## Oxygen-doped crystals and their change in volume per atom and distance to the site's neighbours

The table lists 14 oxygen-doped crystals. For each one it gives the change in volume per atom and distance to the site's neighbours. All values were calculated with r2SCAN in the unnamed code.

| crystal | crystal structure | defect | change in volume (%) | mean distance to neighbours (Å) |
|---|---|---|---|---|
| Si3N4 | P6_3/m | O-doped, cell of 28 atoms | 1.0 | 1.808 |
| BaCuN | C2/c | O-doped, cell of 36 atoms | −0.4 | 1.873 |
| Si2GeN4 | Imma | O-doped, cell of 28 atoms | 1.1 | 2.019 |
| Cu2ZnSnSe4 | I-42m | O-doped, cell of 32 atoms | −3.5 | 2.088 |
| AlGa5P3N3 | P3m1 | O-doped, cell of 48 atoms | 0.9 | 2.149 |
| Al2Ga2PN3 | Pm | O-doped, cell of 32 atoms | 1.5 | 2.166 |
| PdS | P4_2/m | O-doped, cell of 32 atoms | −2.3 | 2.190 |
| Ti6C5N | C2/m | O-doped, cell of 36 atoms | −0.2 | 2.206 |
| GaCuSe2 | I-42d | O-doped, cell of 40 atoms | −1.8 | 2.296 |
| Zr2Hf3N5 | R-3m | O-doped, cell of 30 atoms | 0.1 | 2.357 |
| TaC | rock salt | O-doped, cell of 32 atoms | 0.4 | 2.389 |
| In4As2PN | Cm | O-doped, cell of 32 atoms | 2.1 | 2.535 |
| AcN | wurtzite | O-doped, cell of 48 atoms | 0.1 | 2.555 |
| ThSiS | I4/mmm | O-doped, cell of 30 atoms | −1.9 | 2.813 |

The change in volume per atom spans from −3.5 % for O-doped Cu2ZnSnSe4 to 2.1 % for O-doped In4As2PN. Distance to the site's neighbours and change in volume per atom seem unrelated in this set of crystals. Neither follows the other in a clear way. Similar distance to the site's neighbours does not mean similar change in volume per atom. O-doped Al2Ga2PN3 has 2.166 Å and O-doped PdS has 2.190 Å. But the change in volume per atom is 1.5 % for O-doped Al2Ga2PN3 and −2.3 % for O-doped PdS.